**Computed bulk modulus, Poisson's ratio and density across crystals of space group P4/mmm**

None of the values below were measured. The bulk modulus, Poisson's ratio and density of these 12 crystals of space group P4/mmm were calculated with r2SCAN in VASP.

```
crystal	bulk modulus (GPa)	Poisson's ratio	density (g/cm³)
AuPt	207.04	0.420	19.89
LaPd2Sn	92.50	0.413	9.11
AgPt	172.82	0.386	15.52
BaSrCl4	34.93	0.325	3.30
CuSnPF	79.34	0.275	5.61
SnSF2	70.16	0.271	3.79
TiNbAl2	137.71	0.271	4.95
Ba2ZrPbO6	148.21	0.253	7.23
GePbSe2	58.61	0.246	6.99
TaMoC2	340.28	0.246	11.58
TaNbC2	325.26	0.236	11.05
ZrNbCN	282.40	0.235	7.46
```

- TaMoC2 tops the list for bulk modulus with 340.28 GPa, while BaSrCl4 comes last with 34.93 GPa.
- Where the bulk modulus is higher, the density is mostly higher too.
- The tendency has exceptions, among them TiNbAl2 and GePbSe2. Although the bulk modulus of TiNbAl2 is higher, at 137.71 GPa against 58.61 GPa, its density is lower: 4.95 g/cm³ against 6.99 g/cm³.
- For bulk modulus, the 3 crystals that contain carbon average 315.98 GPa, against 111.26 GPa for the others.